**Calculated Fermi velocity and mean nearest-neighbour distance of crystals of space group P4/mmm**

We calculate the Fermi velocity and mean nearest-neighbour distance of 18 crystals of space group P4/mmm with AM05, using VASP 6.6.1, and collect the results in the table below.

| crystal | mean Fermi velocity (×10⁵ m/s) | mean nearest-neighbour distance (Å) |
|---|---|---|
| MgIn | 12.65 | 3.145 |
| AgAu | 12.02 | 2.852 |
| CuAu | 9.72 | 2.689 |
| HfTaCN | 9.13 | 2.226 |
| Ga2PdPt | 8.30 | 2.659 |
| In2Ir | 8.13 | 2.782 |
| ZrTiN2 | 7.54 | 2.198 |
| In2Ni | 7.30 | 2.654 |
| AlNi | 7.12 | 2.479 |
| InPbS2 | 6.24 | 2.887 |
| HfWN2 | 6.23 | 2.191 |
| InPbSe2 | 5.97 | 2.994 |
| TaNb | 5.62 | 2.736 |
| AuPd | 5.16 | 2.804 |
| InPbO2 | 5.02 | 2.529 |
| TaAlCo2 | 3.74 | 2.497 |
| ScTa | 3.42 | 2.853 |
| CrInCN | 3.41 | 2.219 |

The mean nearest-neighbour distance spans from 2.191 Å for HfWN2 to 3.145 Å for MgIn. Comparing the mean nearest-neighbour distance with the Fermi velocity, we see no consistent pattern. The mean nearest-neighbour distance barely separates AgAu (2.852 Å) from ScTa (2.853 Å), while the Fermi velocity does: 12.02 ×10⁵ m/s against 3.42 ×10⁵ m/s.